**Computed volume per atom, elastic constant C12 and Young's modulus for crystals of three elements**

We consider 19 crystals of three elements. Their volume per atom, elastic constant C12 and Young's modulus were calculated at the SevenNet-l3i5 level with SevenNet 0.13.0 and are listed in the table.

```
crystal,structure,volume per atom (Å³),C12 (GPa),Young's modulus (GPa)
ZrGe5N8,R-3m,11.0,139.75,285.2
TiGeO3,cubic perovskite,11.7,123.01,220.2
FeCo6Pt,P4/mmm,11.6,152.86,220.2
La2Zr2O7,Fd-3m,14.7,104.26,204.1
TiIn3N4,Pm-3m,12.1,137.11,202.6
MoSiGe,P4/mmm,14.6,208.44,201.9
TiNbC,P3m1,13.8,62.08,177.0
Al3NiN,Pm-3m,11.9,177.99,175.2
InFe3C,Pm-3m,11.5,215.16,148.7
Sc3InN,Pm-3m,17.9,42.66,142.8
Zn3Ga2O6,R3m,11.6,146.69,122.4
NbSF2,P4/mmm,20.4,2.28,103.1
Fe2SbP,P-6m2,14.7,146.57,91.4
TaNbN2,P4/mmm,10.9,366.83,91.3
NdNi3C,Pm-3m,12.9,88.65,80.8
YGaPt2,P6_3/mmc,19.1,127.08,80.6
ThPtSn,half-Heusler,26.5,77.83,68.5
Zn3Te2Se,P6_3mc,27.7,38.71,51.6
Ca3La3Pb2,R-3m,33.3,24.16,35.3
```

Of all entries, TaNbN2 shows the highest elastic constant C12 and NbSF2 the lowest, at 366.83 GPa and 2.28 GPa respectively. The elastic constant C12 and the volume per atom broadly move in opposite directions: a higher elastic constant C12 usually goes with a smaller volume per atom. An example that departs from the trend is MoSiGe. Its elastic constant C12 of 208.44 GPa lies above the 139.75 GPa of ZrGe5N8, yet its volume per atom is larger: 14.6 Å³ against 11.0 Å³. YGaPt2 and TiNbC also depart from the trend. Although YGaPt2 has the higher elastic constant C12 of the two, 127.08 GPa compared with 62.08 GPa, its volume per atom is larger, 19.1 Å³ against 13.8 Å³.